Using PBE in VASP, the density of states near the Fermi level and substitution energy were calculated for 7 point defects in crystals that contain silicon, and the results are tabulated below.

```
crystal     crystal structure                                                               defect  DOS within 0.4 eV of the Fermi level (states/eV per atom)  substitution energy (eV)
Ca2Si3C                   R32                                            B-doped, cell of 24 atoms                                                       0.25                      −1.2
HfTiSi4                  C2/m                                           Nb-doped, cell of 36 atoms                                                       0.31                       0.4
TaSiC2                 P6_3mc                                           Cr-doped, cell of 32 atoms                                                       0.35                       0.6
ZrSi2                    Cmcm  Sn-doped, +1.2% biaxial strain in the (001) plane, cell of 30 atoms                                                       0.26                       0.6
ZrHfTi2Si8                 Cm                                           Ta-doped, cell of 24 atoms                                                       0.32                       0.9
Ta2SiGe                  Imm2                                           Sb-doped, cell of 32 atoms                                                       0.44                       1.3
SiGe2C                   P3m1                                           Sb-doped, cell of 36 atoms                                                       0.19                       1.5
```

The density of states near the Fermi level does not follow the substitution energy in any clear way here. Of the entries, 3 contain carbon. Their mean density of states near the Fermi level is 0.26 states/eV per atom, compared with 0.33 states/eV per atom for the others.